Computed values of mean nearest-neighbour distance and density for crystals of space group R-3m

The following table gives 18 crystals of space group R-3m together with their mean nearest-neighbour distance and density, as obtained from PET-OMat-S+D3(BJ) calculations run in UPET 0.3.1. The mean atomic mass in the table is not a calculated result. It follows directly from the chemical formula.

```
crystal       mean atomic mass (u)  mean nearest-neighbour distance (Å)  density (g/cm³)
K5BrCl4                       41.7                                3.153            2.189
Cs4MnAs2Cl12                  61.1                                2.672            3.458
ZnCl2                         45.4                                2.470            3.546
InCuCl4                       53.4                                2.241            3.893
NaInS2                        50.5                                2.693            4.080
ScAlN2                        25.0                                2.107            4.265
Si5GeN8                       23.2                                1.813            4.516
RbGdS2                        76.7                                2.909            4.679
NaNbN2                        36.0                                2.208            5.044
Sc5Ga2N7                      33.0                                2.198            5.101
Cs4CdNi3F12                   52.4                                2.252            5.114
AlAgSe2                       73.2                                2.483            5.348
La2Se3                       102.9                                2.935            5.379
La2GeI2                      120.8                                3.147            5.519
Y2In3N5                       59.2                                2.372            7.359
Bi2Te2S                      141.0                                3.006            7.654
GaInN2                        53.1                                2.199            7.928
Bi4Se3                       153.3                                2.961            8.524
```

K5BrCl4 stands out with the largest mean nearest-neighbour distance in the table (3.153 Å), while the smallest mean nearest-neighbour distance belongs to Si5GeN8 (1.813 Å). A higher mean atomic mass and a larger mean nearest-neighbour distance tend to go together in these crystals, even if not every crystal fits the pattern. AlAgSe2 and K5BrCl4 are an example that does not fit. Although the mean atomic mass of AlAgSe2 is higher (73.2 u, versus 41.7 u for K5BrCl4), its mean nearest-neighbour distance is smaller (2.483 Å, versus 3.153 Å). We see a further exception when Y2In3N5 is compared with NaInS2. Here Y2In3N5 has the higher mean atomic mass, 59.2 u against 50.5 u for NaInS2. Its mean nearest-neighbour distance, however, is smaller: 2.372 Å for Y2In3N5 and 2.693 Å for NaInS2.